## Calculated maximum zone-centre phonon frequency without LO shift and formation energy for crystals that contain niobium

The table summarizes the maximum zone-centre phonon frequency without LO shift and formation energy computed for 9 crystals that contain niobium, using the PBE method as implemented in VASP 6.6.1.

| crystal | structure | max. phonon at Γ, no LO shift (cm⁻¹) | formation energy (eV/atom) |
|---|---|---|---|
| NbMnO4 | I-4m2 | 575.0 | −2.232 |
| NbSi2O6 | C222 | 1092.8 | −2.564 |
| Nb3Si | Cu3Au type | 279.5 | −0.248 |
| TaNbAg2O6 | P4/mmm | 867.0 | −1.921 |
| ScNbB2 | Pmn2_1 | 688.5 | −0.618 |
| Nb2Se5 | C2/m | 298.5 | −0.450 |
| NbMo | CsCl type | 248.9 | −0.130 |
| NbO2 | P4_2/mnm | 611.9 | −2.554 |
| Sr3MgNb2O9 | P-3m1 | 813.1 | −2.959 |

A broad inverse correlation between formation energy and maximum zone-centre phonon frequency without LO shift is observed, with a higher formation energy mostly going together with a lower maximum zone-centre phonon frequency without LO shift. This tendency is not followed by TaNbAg2O6 and NbO2. Although the formation energy of TaNbAg2O6 is higher (−1.921 eV/atom against −2.554 eV/atom), its maximum zone-centre phonon frequency without LO shift of 867.0 cm⁻¹ is higher than the 611.9 cm⁻¹ of NbO2.